Crystals of space group Pm-3m that contain oxygen: lattice parameter a and bulk modulus

This record gives calculated lattice parameter a and bulk modulus for 6 crystals of space group Pm-3m that contain oxygen. The calculations were run in ABINIT 10.8.3 with PBEsol.

| crystal | a (Å) | bulk modulus (GPa) |
|---|---|---|
| Na3AuO | 4.545 | 34 |
| Li3AuO | 3.904 | 57 |
| Rb3AuO | 5.471 | 18 |
| Ba3MgO | 5.518 | 30 |
| Sr3MgO | 5.237 | 34 |
| Hf4O | 4.449 | 150 |

As a rule, where the bulk modulus was higher, the lattice parameter a was smaller. Against the tendency, Ba3MgO shows a higher bulk modulus than Rb3AuO (30 GPa vs. 18 GPa), while its lattice parameter a is larger (5.518 Å vs. 5.471 Å). Ba3MgO came out with the largest lattice parameter a, 5.518 Å. At the other end, Li3AuO gave 3.904 Å.